## Calculated maximum atomic spin moment, maximum shift of a host atom and gap between filled and empty levels for point defects in crystals that contain rubidium

For 11 point defects in crystals that contain rubidium, PBE calculations in GPAW 26.7.0 yield the maximum atomic spin moment, maximum shift of a host atom and gap between filled and empty levels shown in the table.

```
crystal     crystal structure                                      defect  max. spin moment of an atom (μB)  max. shift of a host atom (Å)  gap between filled and empty levels (eV)
RbF                 rock salt                 F vacancy, cell of 31 atoms                              0.02                           0.09                                       0.1
CsRbZrCl6               F-43m                Rb vacancy, cell of 35 atoms                              0.02                           0.10                                       0.0
Rb3NbO8                 I-42m  Rb vacancy (8-fold site), cell of 23 atoms                              0.07                           0.21                                       0.0
Rb2S             antifluorite                Rb vacancy, cell of 23 atoms                              0.08                           0.22                                       0.0
Rb2SnF6                   P-3                Rb vacancy, cell of 26 atoms                              0.05                           0.24                                       0.0
RbKH2                    R-3m                Rb vacancy, cell of 27 atoms                              0.03                           0.24                                       0.0
Rb2CaSnCl6                 R3  Rb vacancy (site 1 of 2), cell of 29 atoms                              0.24                           0.27                                       0.2
CsRbI2                   R-3m                Rb vacancy, cell of 27 atoms                              0.05                           0.28                                       0.0
Rb2TeCl6                Fm-3m                Cl vacancy, cell of 35 atoms                              0.30                           0.34                                       0.6
Rb3Mn2Cl7              I4/mmm           Mn interstitial, cell of 25 atoms                              4.26                           1.18                                       0.0
Cs3RbCl4                 Cmmm           Cl interstitial, cell of 33 atoms                              0.23                           1.97                                       0.7
```

A larger maximum atomic spin moment usually goes with a larger maximum shift of a host atom in this set. Compare the Rb vacancy in Rb3NbO8 and the Rb vacancy in RbKH2. The maximum atomic spin moment of the Rb vacancy in Rb3NbO8 is larger, 0.07 μB against 0.03 μB, yet its maximum shift of a host atom of 0.21 Å is smaller than the 0.24 Å of the Rb vacancy in RbKH2. The pair of the Rb vacancy in Rb2S and the Rb vacancy in CsRbI2 likewise runs against the trend. Although the Rb vacancy in Rb2S has a larger maximum atomic spin moment (0.08 μB, against 0.05 μB), its maximum shift of a host atom is smaller, at 0.22 Å compared with 0.28 Å for the Rb vacancy in CsRbI2. Crystals that contain chlorine, 5 in all, average 0.77 Å in maximum shift of a host atom, against 0.21 Å for the remainder. The maximum shift of a host atom ranges from 0.09 Å for the F vacancy in RbF up to 1.97 Å for the Cl interstitial in Cs3RbCl4.